Calculated minimum direct gaps of crystals that contain phosphorus

For 8 crystals that contain phosphorus, the minimum direct gaps were calculated with revPBE, using ABINIT 10.8.3, and are summarised in the table. Relaxation of the structures had been carried out beforehand with PBEsol. Mean atomic masses were determined from the formulae and are not outputs of the calculations.

| crystal | structure | minimum direct gap (eV) | mean atomic mass (u) |
|---|---|---|---|
| In2AsP | P-4m2 | 0.2 | 83.9 |
| GaP | zinc blende | 2.0 | 50.3 |
| AlGaInP3 | P3m1 | 1.2 | 50.7 |
| BaNi2P2O8 | R-3 | 1.7 | 34.2 |
| B6P | R-3m | 2.5 | 13.7 |
| Al8Sb4AsP3 | R3m | 0.5 | 54.4 |
| Al3AsP2 | Imm2 | 1.6 | 36.3 |
| AlGa5P6 | P3m1 | 1.8 | 46.8 |

Of the crystals listed, B6P has the largest minimum direct gap, at 2.5 eV, and In2AsP the smallest, at 0.2 eV. Crystals with a larger minimum direct gap tend to have a lower mean atomic mass, though not without exceptions. An exception is seen for GaP and BaNi2P2O8: GaP has the larger minimum direct gap of the two (2.0 eV against 1.7 eV), yet its mean atomic mass is higher (50.3 u against 34.2 u). The 3 crystals that contain arsenic have a mean minimum direct gap of 0.8 eV, the others one of 1.8 eV.